The following table holds calculated values of the elastic constant C12, elastic constant C33 and mean nearest-neighbour distance for 8 crystals of space group P4/mmm that contain gold. The calculations were done with PET-OMat-S in UPET.

```
crystal  C12 (GPa)  C33 (GPa)  mean nearest-neighbour distance (Å)
CsNaAu2         11      46.07                               3.2051
AuHg2           20     103.80                               2.9424
Mg6CuAu         44      47.89                               2.9829
MnZn2Au         64     123.67                               2.6882
InAuPd2        104     179.52                               2.8635
AuPd2Sn        110     157.79                               2.8778
TiAg2Au        114     131.47                               2.8463
GaAuRe2        217     270.73                               2.6629
```

The mean nearest-neighbour distance ranges from 2.6629 Å for GaAuRe2 to 3.2051 Å for CsNaAu2. The elastic constant C12 and the mean nearest-neighbour distance broadly run in opposite directions: the crystals with a higher elastic constant C12 mostly have a smaller mean nearest-neighbour distance. An exception is seen with AuPd2Sn and MnZn2Au: AuPd2Sn has the higher elastic constant C12 (110 GPa against 64 GPa), yet its mean nearest-neighbour distance (2.8778 Å) is larger than that of MnZn2Au (2.6882 Å).